### Results: maximum zone-centre phonon frequency without LO shift, shear modulus and density of crystals that contain lead

Calculated values of maximum zone-centre phonon frequency without LO shift, shear modulus and density are given for 9 crystals that contain lead. All calculations were carried out in UPET 0.3.1 at the PET-MAD-S 1.6 level.

\begin{tabular}{lrrrr}
\hline
crystal & structure & max. phonon at Γ, no LO shift (cm⁻¹) & shear modulus (GPa) & density (g/cm³) \\
\hline
GeSnPb3C3 & Pm & 494.39 & 33.98 & 8.3 \\
Si3Ge5Pb2 & R3m & 393.06 & 29.52 & 5.6 \\
Pb5Te2Se2S & R3m & 204.98 & 22.51 & 7.9 \\
SnPb4Te5 & I4/mmm & 115.20 & 20.25 & 7.6 \\
GeSn2Pb & Pmm2 & 207.20 & 17.79 & 6.3 \\
CaPb2P2 & P-3m1 & 280.57 & 13.86 & 6.2 \\
BaMg2Pb & P4/mmm & 204.47 & 13.77 & 5.1 \\
RbPbI3 & Cmcm & 109.19 & 7.12 & 5.0 \\
K2PbBr6 & P4/mnc & 175.23 & 6.26 & 4.1 \\
\hline
\end{tabular}

The lowest shear modulus was calculated for K2PbBr6, 6.26 GPa, whereas GeSnPb3C3 reaches the highest shear modulus in the set, 33.98 GPa. A broad positive relation between shear modulus and density is observed: a higher shear modulus mostly goes with a higher density. A counterexample is Si3Ge5Pb2, whose shear modulus (29.52 GPa) is higher than that of SnPb4Te5 (20.25 GPa) but whose density (5.6 g/cm³) is lower than the value for SnPb4Te5 (7.6 g/cm³). For the subset of 3 crystals that contain germanium, the average shear modulus amounts to 27.10 GPa, whereas the other crystals average 13.96 GPa.